Table of mean nearest-neighbour distance and density of states near the Fermi level for crystals of the CsCl type

Calculations with r2SCAN in the unnamed plane-wave code were carried out for 12 crystals of the CsCl type, and the resulting mean nearest-neighbour distance and density of states near the Fermi level are collected below. Mean atomic masses were determined from the formulae and are not outputs of the calculations.

| crystal | mean nearest-neighbour distance (Å) | mean atomic mass (u) | DOS within 0.2 eV of the Fermi level (states/eV per atom) |
|---|---|---|---|
| CoB | 2.130 | 34.87 | 0.395 |
| NiGe | 2.542 | 65.66 | 0.457 |
| TiNi | 2.589 | 53.28 | 1.245 |
| GaRu | 2.597 | 85.40 | 0.851 |
| MnAl | 2.621 | 40.96 | 0.503 |
| VPt | 2.696 | 123.01 | 1.238 |
| CoSn | 2.716 | 88.82 | 0.292 |
| InCu | 2.804 | 89.18 | 0.378 |
| HfOs | 2.810 | 184.36 | 0.145 |
| TlP | 3.077 | 117.68 | 0.631 |
| CaTl | 3.341 | 122.23 | 0.451 |
| InBi | 3.355 | 161.90 | 0.567 |

Values of the mean nearest-neighbour distance range from 2.130 Å for CoB to 3.355 Å for InBi. The mean nearest-neighbour distance and the mean atomic mass tend to rise together, with a larger mean nearest-neighbour distance usually accompanied by a higher mean atomic mass. One departure from this is found for MnAl compared with NiGe. The mean nearest-neighbour distance is larger for MnAl (2.621 Å against 2.542 Å), but the mean atomic mass is lower (40.96 u against 65.66 u). For InCu (2.804 Å) and HfOs (2.810 Å), the mean nearest-neighbour distance is nearly the same, whereas the mean atomic mass is 89.18 u for the former and 184.36 u for the latter.